The table holds calculated formation energy and mean nearest-neighbour distance for 19 crystals of three elements. The method was PET-OMat-S, and the program was UPET.

| crystal | structure | formation energy (eV/atom) | mean nearest-neighbour distance (Å) |
|---|---|---|---|
| Mg2InSn | Cmmm | -0.123 | 3.1920 |
| GdScSb4 | Amm2 | -0.605 | 3.1163 |
| CdSnSe | Cmme | -0.232 | 2.8848 |
| TiTaAl2 | P2/m | -0.143 | 2.8656 |
| ZrW2Mo | P2/m | 0.075 | 2.7721 |
| TiAlW4 | Cmme | -0.013 | 2.7210 |
| Cu7Ag2Au3 | P-4m2 | -0.009 | 2.6764 |
| ZrSn3S8 | R-3m | -0.626 | 2.5991 |
| Co2CuAg | P2/m | 0.326 | 2.5831 |
| HfTaSi4 | Pmma | -0.418 | 2.5565 |
| Al5In4Ni6 | R3 | -0.368 | 2.4892 |
| CrAuS2 | R-3m | -0.529 | 2.3337 |
| Ti4NbN5 | R-3m | -1.613 | 2.1336 |
| Hf3Al3C5 | P6_3/mmc | -0.636 | 2.1334 |
| InBP2 | R3m | 0.138 | 2.1282 |
| CrMo2N3 | P-6m2 | -0.450 | 2.1261 |
| GaIn3N4 | P-43m | -0.072 | 2.0671 |
| ZnRuB4 | Pmm2 | 0.219 | 1.8974 |
| Si5PbN8 | Pm | -0.654 | 1.7709 |

In this table, knowing the mean nearest-neighbour distance does not tell us much about the formation energy. Of all the crystals, Co2CuAg has the highest formation energy. It is 0.326 eV/atom. At the other end stands Ti4NbN5, with -1.613 eV/atom. Now group the crystals. Those that contain nitrogen number 4. Their formation energy averages -0.697 eV/atom, against -0.196 eV/atom for the others.